The table lists the calculated densities of 11 crystals of space group P321, obtained at the PET-MAD-S 1.6 level with UPET 0.3.1. The average atomic mass came from the formula alone, not from the calculations.

```
crystal         mean atomic mass (u)  density (g/cm³)
Li2GeF6                         22.3            3.619
Li2SnF6                         27.4            4.044
TaNbN2                          75.5           10.924
Li2PbF6                         37.2            5.216
InF3                            43.0            4.044
Na3Sc3Ag6As4P2                  67.4            5.795
Li2SiF6                         17.3            2.989
NbAl10W                         45.5            4.875
TaNbCN                          75.0           10.513
TaNbC2                          74.5           10.122
NaScAg2AsP                      64.9            5.680
```

At one end of the range was TaNbN2, with a density of 10.924 g/cm³. At the other was Li2SiF6, with 2.989 g/cm³. Broadly, the crystals with the higher mean atomic masses were also those with the higher densities. Not every pair followed this tendency. InF3 had the higher mean atomic mass (43.0 u against 37.2 u for Li2PbF6), yet its density was lower: 4.044 g/cm³ against 5.216 g/cm³. What made InF3 less dense than Li2PbF6 was the space its atoms took up, 17.637 Å³ each compared with 11.851 Å³. Density is the mean atomic mass divided by the volume per atom, and the larger volume of InF3 outweighed the greater mass of its atoms.